Computed mean nearest-neighbour distance and minimum direct gap of crystals that contain antimony

Calculations with VASP at the r2SCAN+D3(BJ) level supply the mean nearest-neighbour distance and minimum direct gap of the 13 crystals that contain antimony assembled in the table. Mean atomic masses are included for reference and follow from the formulas rather than from any calculation.

\begin{tabular}{lrrrr}
\hline
crystal & structure & mean nearest-neighbour distance (Å) & mean atomic mass (u) & minimum direct gap (eV) \\
\hline
Bi2Sb4Te9 & P-3m1 & 3.054 & 136.9 & 0.4 \\
Sb2Te3 & Pnma & 2.873 & 125.3 & 0.7 \\
YSbI6 & R3 & 3.026 & 121.5 & 2.9 \\
In2SbI & P6\_3mc & 2.912 & 119.6 & 1.1 \\
Sb4Te4SeS & P2/m & 2.952 & 110.8 & 0.2 \\
Bi2Sb2Se3S3 & R3m & 2.781 & 99.5 & 0.7 \\
InAlSb2 & R3m & 2.702 & 96.3 & 0.9 \\
AlInSbP & R3m & 2.479 & 73.6 & 0.6 \\
Sb2S3 & R-3m & 2.701 & 67.9 & 0.5 \\
Sb2S3 & Pnma & 2.506 & 67.9 & 1.6 \\
Ga3SbP2 & P3m1 & 2.390 & 65.5 & 0.2 \\
InSb2S4Cl & C2/m & 2.535 & 65.3 & 1.8 \\
Al3SbAs2 & Imm2 & 2.481 & 58.8 & 1.3 \\
\hline
\end{tabular}

YSbI6 and In2SbI have nearly the same mean atomic mass, 121.5 u and 119.6 u, but clearly different minimum direct gaps, 2.9 eV and 1.1 eV. The minimum direct gaps do not follow the mean atomic masses in any recognisable way across these crystals. For the 3 crystals that contain tellurium, the mean minimum direct gap comes to 0.4 eV, and for the remaining crystals to 1.2 eV.